### Table of maximum gap near the Fermi level, substitution energy and maximum atomic spin moment for point defects in crystals that contain magnesium

This table gives calculated maximum gap near the Fermi level, substitution energy and maximum atomic spin moment for 6 point defects in crystals that contain magnesium. The method is r2SCAN, and the calculations were done in VASP.

```
crystal,crystal structure,defect,max. gap near the Fermi level (eV),substitution energy (eV),max. spin moment of an atom (μB)
Mg2SiO4,P-3m1,"B-doped, cell of 42 atoms",5.104,4.141,0.267
La2MgMnO6,R-3,"Cu-doped, cell of 40 atoms",0.811,5.066,2.781
MgCN2,R-3m,"Ag-doped, cell of 64 atoms",3.630,5.558,0.276
MgTa2O6,P4_2/mnm,"Ag-doped, cell of 36 atoms",1.912,7.021,0.508
MgGeP2,I-42d,"Ag-doped, cell of 40 atoms",1.256,2.219,0.125
MgVO3,Cmcm,"Fe-doped, cell of 40 atoms",0.785,4.016,3.977
```

Where the maximum atomic spin moment is larger, the maximum gap near the Fermi level is mostly smaller. Compare Ag-doped MgCN2 with Ag-doped MgGeP2. With 0.276 μB against 0.125 μB, Ag-doped MgCN2 has the larger maximum atomic spin moment. Its maximum gap near the Fermi level, however, is larger, at 3.630 eV against 1.256 eV. B-doped Mg2SiO4 has the largest maximum gap near the Fermi level in the table, 5.104 eV. The smallest maximum gap near the Fermi level belongs to Fe-doped MgVO3, at 0.785 eV.

All defects here are neutral, and their energies refer to exchange of atoms with the pure elements.